Computed values of formation energy and density for crystals that contain tantalum

The formation energy and density of 10 crystals that contain tantalum were calculated with LAK by means of VASP 6.6.1. The values are reported in the table below. The mean atomic mass is included for comparison. It is obtained from the formula rather than from the calculations.

| crystal | formation energy (eV/atom) | mean atomic mass (u) | density (g/cm³) |
|---|---|---|---|
| Li5TaS5 (C2/m) | -1.3702 | 34.18 | 3.0 |
| TaClF3 (cubic perovskite) | -2.5137 | 54.68 | 6.7 |
| TiTaVN3 (Imm2) | -1.3000 | 53.63 | 8.9 |
| HfTaSi2 (Pmmm) | -0.2297 | 103.90 | 10.3 |
| LuTaO4 (P-4m2) | -3.3990 | 69.99 | 10.3 |
| Ta2VMo3 (P4/mmm) | -0.1371 | 116.78 | 11.7 |
| Ta2NbN3 (P-6) | -1.2955 | 82.80 | 11.7 |
| Ta3AlC4 (Cmmm) | -0.4499 | 77.23 | 11.7 |
| TaCoIrRu (Pmmm) | -0.3190 | 133.29 | 15.5 |
| TaIr2 (P6_422) | -0.5080 | 188.46 | 19.5 |

In general, a higher formation energy is accompanied by a higher mean atomic mass, although the relation is not strict. An exception is provided by HfTaSi2 and TaIr2. The formation energy is higher for HfTaSi2, at -0.2297 eV/atom compared with -0.5080 eV/atom, yet the mean atomic mass of HfTaSi2 is lower, at 103.90 u compared with 188.46 u. Li5TaS5 and LuTaO4 constitute a further case in which the tendency is not obeyed. Despite the higher formation energy of Li5TaS5 (-1.3702 eV/atom, as against -3.3990 eV/atom), the mean atomic mass calculated for Li5TaS5, 34.18 u, is lower than the 69.99 u of LuTaO4. The formation energy ranges from -3.3990 eV/atom for LuTaO4 to -0.1371 eV/atom for Ta2VMo3.